Listed here are 9 crystals of space group Pmm2 that contain iridium together with their lattice parameters b. The calculations used PBE as implemented in Quantum ESPRESSO 7.5. The column of mean atomic mass is taken from the formulas alone.

```
crystal	b (Å)	mean atomic mass (u)
RhIr	3.8533	148
IrRu3	4.3151	124
Co2RhIr	4.2071	103
Rh3Ir	4.4021	125
Co3Ir	4.1341	92
AgIrW2	4.5339	167
FeNi2Ir	3.6816	91
Ta5NbPtIr	5.1866	173
CoRh2Ir	4.3185	114
```

Of all entries, Ta5NbPtIr has the largest lattice parameter b (5.1866 Å) and FeNi2Ir the smallest (3.6816 Å). As a rule, the entries with a larger lattice parameter b are also those with a higher mean atomic mass. Compare CoRh2Ir with RhIr. CoRh2Ir has the larger lattice parameter b, 4.3185 Å against 3.8533 Å, and still its mean atomic mass of 114 u is lower than the 148 u of RhIr.